For 13 crystals that contain lead, we collect here the density, volume per atom and formation energy as calculated with LDA using VASP 6.6.1.

| crystal | structure | density (g/cm³) | volume per atom (Å³) | formation energy (eV/atom) |
|---|---|---|---|---|
| TiPbBi2O6 | R3 | 8.91 | 14.33 | −2.014 |
| PbGeO3 | Cm | 7.61 | 14.30 | −1.568 |
| AgAu3Pb4 | R3m | 13.90 | 22.80 | −0.017 |
| TiPbO4 | Cmmm | 7.43 | 11.89 | −2.275 |
| Cd3PbSe4 | Cm | 6.51 | 27.41 | −0.447 |
| SiSnPbC | P3m1 | 7.65 | 19.85 | 0.463 |
| Pb3TeSe2 | P2_1/m | 8.58 | 29.25 | −0.481 |
| InPd12Pb3 | Im-3m | 13.17 | 15.87 | −0.339 |
| Zr2TiSnPb4O12 | I4mm | 8.51 | 13.36 | −2.548 |
| Ti2SnPb3O9 | Pmm2 | 8.65 | 12.55 | −2.362 |
| Pd4Ge2SnPb | P2_1 | 10.69 | 17.41 | −0.459 |
| Pb4Te3Se | R-3m | 8.56 | 31.29 | −0.403 |
| ScNbPb2O6 | Pmm2 | 8.13 | 13.24 | −2.647 |

There is a general trend for the volume per atom to be larger where the formation energy is higher. InPd12Pb3 does not fit this tendency: its formation energy is higher than that of Pb3TeSe2 (−0.339 eV/atom against −0.481 eV/atom), yet its volume per atom is smaller (15.87 Å³ against 29.25 Å³). The highest formation energy in the table belongs to SiSnPbC (0.463 eV/atom), and the lowest to ScNbPb2O6 (−2.647 eV/atom).